# Computed density and volume per atom for a set of crystals that contain zirconium

The table holds density and volume per atom for 8 crystals that contain zirconium. The values come from SevenNet-0 calculations run in SevenNet 0.13.0. The formula alone determines the mean atomic mass given in the table.

| crystal | structure | mean atomic mass (u) | density (g/cm³) | volume per atom (Å³) |
|---|---|---|---|---|
| ZrTaCN | R3m | 75 | 10.461 | 11.833 |
| Zr2HfSiO8 | P-4m2 | 43 | 6.567 | 10.895 |
| Sr2ZrPbO6 | Amm2 | 57 | 6.151 | 15.380 |
| ZrTi2CN2 | I4/mmm | 38 | 5.741 | 10.942 |
| Sr3Zr2O7 | I4/mmm | 46 | 4.989 | 15.456 |
| ZrTiGe2O6 | Fm-3m | 38 | 4.903 | 12.882 |
| Sr5Zr3Si8 | C2 | 59 | 4.068 | 23.888 |
| ZrSiO4 | P321 | 31 | 2.455 | 20.666 |

The largest volume per atom in the table belongs to Sr5Zr3Si8 (23.888 Å³), the smallest to Zr2HfSiO8 (10.895 Å³). Density and volume per atom tend to move in opposite directions in this table. Compare ZrTaCN with Zr2HfSiO8: density 10.461 g/cm³ against 6.567 g/cm³, volume per atom 11.833 Å³ against 10.895 Å³. The density of ZrTaCN is higher, yet its volume per atom is larger. Density is mean atomic mass over volume per atom. For ZrTaCN the larger volume per atom is outweighed by heavier atoms (75 u against 43 u), so ZrTaCN is denser than Zr2HfSiO8. For the 3 crystals that contain silicon, the mean volume per atom is 18.483 Å³, against 13.299 Å³ for the others.